## A comparison of change in volume per atom, distance to the site's neighbours and substitution energy among gold-doped crystals that contain palladium

This screening covered 12 gold-doped crystals that contain palladium. Their change in volume per atom, distance to the site's neighbours and substitution energy were computed with PBEsol in VASP 6.6.1 and are collected in the table.

```
crystal,crystal structure,defect,change in volume (%),mean distance to neighbours (Å),substitution energy (eV)
SrGa2CdPd,Cmme,"Au-doped, cell of 30 atoms",-0.9,2.90,-0.457
TiPd2,I4/mmm,"Au-doped, cell of 27 atoms",0.6,2.89,-0.012
NaPd3,I4/mmm,"Au-doped, cell of 32 atoms",0.6,2.81,-0.460
BaPd2,cubic Laves,"Au-doped, cell of 24 atoms",0.8,2.80,-0.001
NiPd,WC type,"Au-doped, cell of 36 atoms",1.4,2.70,-0.082
PdSi,Pnma,"Au-doped, cell of 32 atoms",0.9,2.70,1.446
NiPd2PtSi2,P-4m2,"Au-doped, cell of 24 atoms",0.9,2.68,1.355
Co2PdPtSi4,Pm,"Au-doped, cell of 32 atoms",2.2,2.62,1.710
ZnPdP4,Pc,"Au-doped, cell of 24 atoms",1.8,2.59,1.417
SrPd2Ge2,I4/mmm,"Au-doped, cell of 25 atoms",0.7,2.57,0.537
Pd4Pt2Si3,Amm2,"Au-doped, cell of 36 atoms",0.7,2.51,1.183
Pd2Si,antifluorite,"Au-doped, cell of 24 atoms",1.0,2.50,1.123
```

Au-doped SrGa2CdPd and Au-doped Co2PdPtSi4 mark the lower and upper limits of the change in volume per atom, with -0.9 % and 2.2 % respectively. There is a general trend for the change in volume per atom and the substitution energy to rise together, although it does not hold for every crystal. The trend has exceptions. Au-doped NiPd has a larger change in volume per atom than Au-doped Pd4Pt2Si3 (1.4 % against 0.7 %), yet its substitution energy, -0.082 eV, is lower than that of Au-doped Pd4Pt2Si3, 1.183 eV. Here the defects carry no charge, and the energies refer to atoms taken from or given to the pure elements.